Below are elastic constant C13, density and volume per atom of 6 crystals that contain carbon, calculated with PBE+D3 using CP2K. Mean atomic mass comes straight from the formula, not from the calculations.

| crystal | structure | mean atomic mass (u) | C13 (GPa) | density (g/cm³) | volume per atom (Å³) |
|---|---|---|---|---|---|
| SiC | P6_3mc | 20.0 | 49.9 | 3.210 | 10.37 |
| SiC | wurtzite | 20.0 | 47.4 | 3.209 | 10.38 |
| SiSnC2 | P6_3mc | 42.7 | 49.6 | 5.326 | 13.31 |
| RbC8 | P6/mmm | 20.2 | 13.3 | 2.445 | 13.70 |
| SiSnC2 | R3m | 42.7 | 38.7 | 5.105 | 13.89 |
| GePbCS | P3m1 | 81.0 | 8.4 | 6.455 | 20.83 |

Where the elastic constant C13 is higher, the volume per atom is mostly smaller. SiSnC2 (P6_3mc) and SiC (wurtzite) go against this: SiSnC2 (P6_3mc) has the higher elastic constant C13 (49.6 GPa vs 47.4 GPa), yet its volume per atom is larger (13.31 Å³ vs 10.38 Å³). The elastic constant C13 ranges from 8.4 GPa for GePbCS to 49.9 GPa for SiC (P6_3mc).